Table of elastic constant C12 and elastic constant C13 for crystals of space group R3m

For 14 crystals of space group R3m, the elastic constant C12 and elastic constant C13 were calculated with PET-OMat-S, using UPET 0.3.1, and are given below.

```
crystal      C12 (GPa)  C13 (GPa)
ZnPbSeS             31      23.20
Ga4In3P7            40      33.38
TaNbSiC            130     161.88
VGa3O7              86     102.12
Zr2FeRuSe2          71      66.90
Si6SnC              62      44.72
NbSi4C5            103      78.74
CdSiTeC             49      13.41
AlGa4Sb3As2         30      23.27
TaVC2              168     155.46
Cu4SeC4S3N4         27      28.42
Mg4Hg4Se3S5         40      33.00
VInAsN              33      17.43
CoNiSi2Ge2         112     114.16
```

No crystal in the table had an elastic constant C12 above that of TaVC2, which was 168 GPa, or below that of Cu4SeC4S3N4, which was 27 GPa. In most cases, a higher elastic constant C12 went with a higher elastic constant C13. The tendency did not hold for CdSiTeC and Cu4SeC4S3N4. CdSiTeC had an elastic constant C12 of 49 GPa and an elastic constant C13 of 13.41 GPa, while Cu4SeC4S3N4 had 27 GPa and 28.42 GPa, so the higher elastic constant C12 came with the lower elastic constant C13. Averaged over the 3 crystals that contain sulfur, the elastic constant C12 was 33 GPa. For the rest it was 80 GPa.